## Calculated Poisson's ratio, formation energy and Young's modulus of crystals of space group Amm2

For 8 crystals of space group Amm2 I computed the Poisson's ratio, formation energy and Young's modulus with PET-OMat-S in UPET 0.3.1. The table gives the results.

```
crystal       Poisson's ratio  formation energy (eV/atom)  Young's modulus (GPa)
Mg4GaInAg2S8           0.3475                     -0.9499                   49.6
Cu4Hg2GeSnS8           0.3336                     -0.2921                   63.7
Al4SbAsP2              0.2665                     -0.4198                   94.0
ScNbSi2                0.3448                     -0.3820                  102.9
Si7Sn                  0.2338                      0.0845                  123.5
Mn3Ni3Ge2              0.2347                     -0.1419                  148.8
TaNb4W2Mo3             0.3565                     -0.0548                  186.4
TiWSi2Ge2              0.2191                     -0.2178                  249.8
```

As a tendency, I see a higher formation energy in the crystals whose Young's modulus is higher. An exception to this tendency: TiWSi2Ge2 has a Young's modulus of 249.8 GPa, above the 123.5 GPa of Si7Sn, but its formation energy (-0.2178 eV/atom) is lower than that of Si7Sn (0.0845 eV/atom). Of all entries, Si7Sn shows the highest formation energy, at 0.0845 eV/atom, while the lowest formation energy belongs to Mg4GaInAg2S8, at -0.9499 eV/atom.

Calculations of this kind leave open whether all of these crystals can be made. Some have only been proposed on paper.